Please find below the density and volume per atom of 10 crystals of space group P-3m1, which I calculated with SevenNet-l3i5+D3(BJ) in SevenNet 0.13.0. I should add that the mean atomic mass comes from the formula, not from the calculations.

| crystal | mean atomic mass (u) | density (g/cm³) | volume per atom (Å³) |
|---|---|---|---|
| MoSeS | 69 | 6.219 | 18.4 |
| Zr2TiO6 | 36 | 5.702 | 10.6 |
| Rb2PtGe2 | 102 | 4.210 | 40.3 |
| ZrTiS4 | 45 | 3.688 | 20.1 |
| CaMg2As2 | 48 | 3.495 | 22.7 |
| HfSeS | 97 | 6.980 | 23.0 |
| HfTiS4 | 59 | 4.932 | 19.9 |
| Sc2O3 | 28 | 4.144 | 11.1 |
| Rb2PtC2 | 78 | 4.963 | 26.1 |
| Rb2PtSi2 | 84 | 3.580 | 39.2 |

The volume per atom is largest for Rb2PtGe2 and smallest for Zr2TiO6, at 40.3 Å³ and 10.6 Å³. There is a general tendency for the mean atomic mass to be higher where the volume per atom is larger. This does not hold for ZrTiS4 and MoSeS. The volume per atom of ZrTiS4 is larger, at 20.1 Å³ against 18.4 Å³, but its mean atomic mass is lower, at 45 u against 69 u.